The following table reports calculated volume per atom and density for 8 crystals of space group Pmma. The calculations were made with PBE, and the unnamed code was used throughout. The mean atomic mass is not a result of the calculations. It follows directly from the chemical formula.

| crystal | volume per atom (Å³) | mean atomic mass (u) | density (g/cm³) |
|---|---|---|---|
| CoSi | 10.74 | 44 | 6.73 |
| InAs | 24.17 | 95 | 6.52 |
| NiSi | 11.50 | 43 | 6.26 |
| SnO | 18.48 | 67 | 6.05 |
| Te | 36.13 | 128 | 5.86 |
| Ge | 26.52 | 73 | 4.55 |
| Ti3Al | 16.82 | 43 | 4.21 |
| BaBe3H6 | 9.94 | 17 | 2.85 |

As a rule, the mean atomic mass and the volume per atom rise together in this table, although individual crystals may depart from this. An exception is found in CoSi and Ti3Al. The mean atomic mass of CoSi is higher (44 u against 43 u), but its volume per atom, at 10.74 Å³, is smaller than that of Ti3Al, at 16.82 Å³. The values of volume per atom lie between 9.94 Å³, found for BaBe3H6, and 36.13 Å³, found for Te.